The table below gives band gaps for 8 crystals of space group Fd-3m, calculated with PBEsol using SIESTA. All crystal structures were first relaxed with r2SCAN, and the calculations were then done on those structures. The column with the mean atomic mass was not calculated. It is simply worked out from the chemical formula.

| crystal | mean atomic mass (u) | band gap (eV) |
|---|---|---|
| AuPd | 151.7 | 0.000 |
| ZrNbN2 | 53.0 | 0.000 |
| Ti2C | 35.9 | 0.000 |
| AgPO3 | 37.4 | 0.473 |
| VAgO3 | 41.4 | 0.477 |
| AgNbO3 | 49.8 | 0.803 |
| TaAgO3 | 67.4 | 0.866 |
| Lu2Si2O7 | 47.1 | 5.000 |

Of the crystals in the table, 5 contain oxygen. Their band gap averages 1.524 eV, while the other crystals average 0.000 eV. We see no clear connection between the mean atomic mass and the band gap of these crystals.